**Films with (110) faces that contain oxygen compared by maximum atomic spin moment and work function**

For 8 films with (110) faces that contain oxygen, the maximum atomic spin moment and work function were calculated with PBEsol, using VASP 6.6.1. The results are collected in the table that follows.

<table>
<tr><th>crystal</th><th>crystal structure</th><th>film</th><th>max. spin moment of an atom (μB)</th><th>work function (eV)</th></tr>
<tr><td>Ti3SO5(110)</td><td>–</td><td>10 Å, S at the surface</td><td>0.25</td><td>5.864</td></tr>
<tr><td>Cd3Cu2O5(110)</td><td>–</td><td>9 Å, Cu at the surface</td><td>0.15</td><td>5.705</td></tr>
<tr><td>Cd3Ni2O5(110)</td><td>–</td><td>9 Å, Ni at the surface</td><td>0.67</td><td>5.173</td></tr>
<tr><td>Zn2CuPbO4(110)</td><td>–</td><td>8 Å, Pb at the surface</td><td>0.48</td><td>4.548</td></tr>
<tr><td>Ti3Se2O4(110)</td><td>–</td><td>8 Å, Se at the surface</td><td>0.34</td><td>4.431</td></tr>
<tr><td>FeCoO2(110)</td><td>P4/mmm</td><td>8.5 Å</td><td>3.68</td><td>4.197</td></tr>
<tr><td>Zn2FeO3(110)</td><td>–</td><td>9 Å, Fe at the surface</td><td>3.48</td><td>4.049</td></tr>
<tr><td>EuO(110)</td><td>–</td><td>9 Å, Eu at the surface</td><td>6.65</td><td>2.389</td></tr>
</table>

The table points to an inverse tendency: the work function mostly declines as the maximum atomic spin moment grows. The trend fails for Cd3Ni2O5(110) against Ti3Se2O4(110): Cd3Ni2O5(110) leads in maximum atomic spin moment (0.67 μB against 0.34 μB), but its work function is larger (5.173 eV against 4.431 eV). The largest work function in the table belongs to Ti3SO5(110) (5.864 eV), the smallest to EuO(110) (2.389 eV).